Minimum direct gap and formation energy of crystals of space group I4mm

The minimum direct gap and formation energy shown for the following 9 crystals of space group I4mm were obtained by calculation, with r2SCAN as the method and the unnamed code as the code.

| crystal | minimum direct gap (eV) | formation energy (eV/atom) |
|---|---|---|
| Mg2ZrTiO6 | 3.708 | −3.0008 |
| WSnO5 | 2.910 | −1.8494 |
| KNa2AuO2 | 2.705 | −1.1878 |
| HfWO5 | 1.994 | −2.7404 |
| TaNbO5 | 1.760 | −2.8165 |
| Sr2Ca2BiSbO | 1.270 | −1.8393 |
| Cs2TiI5Br | 1.089 | −1.5521 |
| YScInN3 | 1.076 | −1.3068 |
| Rb2SiI5Br | 0.530 | −1.1235 |

- The highest formation energy in the table belongs to Rb2SiI5Br, at −1.1235 eV/atom, and the lowest to Mg2ZrTiO6, at −3.0008 eV/atom.
- In most cases, a crystal whose formation energy is higher has a smaller minimum direct gap.
- For KNa2AuO2 and Sr2Ca2BiSbO, the relation is reversed. The formation energy of KNa2AuO2 is higher (−1.1878 eV/atom against −1.8393 eV/atom), but its minimum direct gap is larger (2.705 eV against 1.270 eV).
- The 6 crystals that contain oxygen have a mean formation energy of −2.2390 eV/atom, while the others have a mean of −1.3275 eV/atom.
- The crystals WSnO5 and Sr2Ca2BiSbO have nearly the same formation energy (−1.8494 eV/atom and −1.8393 eV/atom), but clearly different values of the minimum direct gap: 2.910 eV and 1.270 eV.

Calculations of this kind do not show whether all of these crystals can be made, and some of them exist only on paper.